Results for crystals that contain gallium: volume per atom, band gap and effective electron mass

Below are the volume per atom, band gap and effective electron mass of 14 crystals that contain gallium. They were calculated, not measured. The method was SCAN, and the program was VASP 6.6.1. The mean atomic mass depends only on the formula. It is not an output of the calculations.

| crystal | structure | volume per atom (Å³) | band gap (eV) | electron mass (mₑ) | mean atomic mass (u) |
|---|---|---|---|---|---|
| KGaSiO4 | P6_3 | 14.708 | 4.58 | 0.476 | 29 |
| GaBN2 | R3m | 8.598 | 3.34 | 0.433 | 27 |
| Sc2AlGaN4 | I-4 | 12.595 | 3.16 | 1.816 | 30 |
| YScGa2N4 | I-4 | 13.653 | 2.87 | 0.544 | 41 |
| ScGaB2N4 | P-42m | 8.977 | 2.69 | 1.084 | 24 |
| Ga2CdS4 | I-4 | 22.675 | 2.68 | 0.231 | 54 |
| GaN | wurtzite | 11.395 | 2.23 | 0.176 | 42 |
| Y3Al3Ga2N8 | Pm | 13.148 | 1.72 | 0.264 | 37 |
| YGa2InN4 | I-4 | 13.858 | 1.64 | 0.209 | 50 |
| Al3Ga2In3N8 | Pm | 12.411 | 1.50 | 0.190 | 42 |
| Al3GaInP5 | R3m | 21.351 | 1.44 | 0.357 | 42 |
| GaCuO2 | R-3m | 10.918 | 1.24 | 0.478 | 41 |
| GaInHgTe4 | I-4 | 33.378 | 0.67 | 0.083 | 128 |
| Al2Ga2SbAs3 | Cmm2 | 24.309 | 0.64 | 0.082 | 67 |

Crystals with a larger band gap mostly have a lower mean atomic mass. Compare Ga2CdS4 with GaCuO2. Ga2CdS4 has the larger band gap of the two, 2.68 eV against 1.24 eV. Its mean atomic mass is still higher, 54 u against 41 u. This pair is an exception.